In the following table, 10 crystals that contain nitrogen are compared by their maximum zone-centre phonon frequency without LO shift and density, each value calculated with PET-OMat-S in UPET.

\begin{tabular}{lrr}
\hline
crystal & max. phonon at Γ, no LO shift (cm⁻¹) & density (g/cm³) \\
\hline
MgCdNF (P3m1) & 549.44 & 4.41 \\
Ti4CrN3 (P6\_3/mmc) & 577.43 & 5.32 \\
Ti3N (P6\_322) & 580.27 & 4.73 \\
YGaN2 (I4\_1/amd) & 605.28 & 6.11 \\
HfNbMoN3 (Imm2) & 619.73 & 10.19 \\
Al2Ga3Sb2N3 (R3m) & 636.68 & 5.26 \\
HfNb2CN2 (Immm) & 667.96 & 9.75 \\
TaMo2CN2 (Cm) & 672.77 & 10.85 \\
Al2In4Sb3N3 (Cm) & 840.21 & 5.50 \\
YAlB2N4 (P3m1) & 1164.61 & 4.12 \\
\hline
\end{tabular}

Among these crystals, the highest maximum zone-centre phonon frequency without LO shift belongs to YAlB2N4 (1164.61 cm⁻¹) and the lowest maximum zone-centre phonon frequency without LO shift to MgCdNF (549.44 cm⁻¹). No clear relation between maximum zone-centre phonon frequency without LO shift and density appears in this table. Taken on their own, the 3 crystals that contain aluminium give a mean maximum zone-centre phonon frequency without LO shift of 880.50 cm⁻¹, against 610.41 cm⁻¹ for the rest.